Results for crystals of space group Fmm2 that contain germanium: lattice parameter c and lattice parameter b

Runs in CP2K with LDA gave the lattice parameter c and lattice parameter b of the 6 crystals of space group Fmm2 that contain germanium listed in the table. The mean atomic mass was added from the formula and did not come from the calculations.

<table>
<tr><th>crystal</th><th>mean atomic mass (u)</th><th>c (Å)</th><th>b (Å)</th></tr>
<tr><td>Si3Ge</td><td>39.22</td><td>9.4462</td><td>9.351</td></tr>
<tr><td>Si3Ge4Sn</td><td>61.69</td><td>11.2060</td><td>7.949</td></tr>
<tr><td>Si2Ge3Sn3</td><td>78.77</td><td>11.7024</td><td>8.292</td></tr>
<tr><td>Si2Ge4SnPb</td><td>84.07</td><td>11.6173</td><td>8.187</td></tr>
<tr><td>SiGe4Sn3</td><td>84.34</td><td>11.7706</td><td>8.319</td></tr>
<tr><td>Si2Ge2Sn3Pb</td><td>95.59</td><td>12.0692</td><td>8.488</td></tr>
</table>

No clear relation between the lattice parameter c and the lattice parameter b was seen in this table. The lattice parameter b was largest for Si3Ge (9.351 Å) and smallest for Si3Ge4Sn (7.949 Å).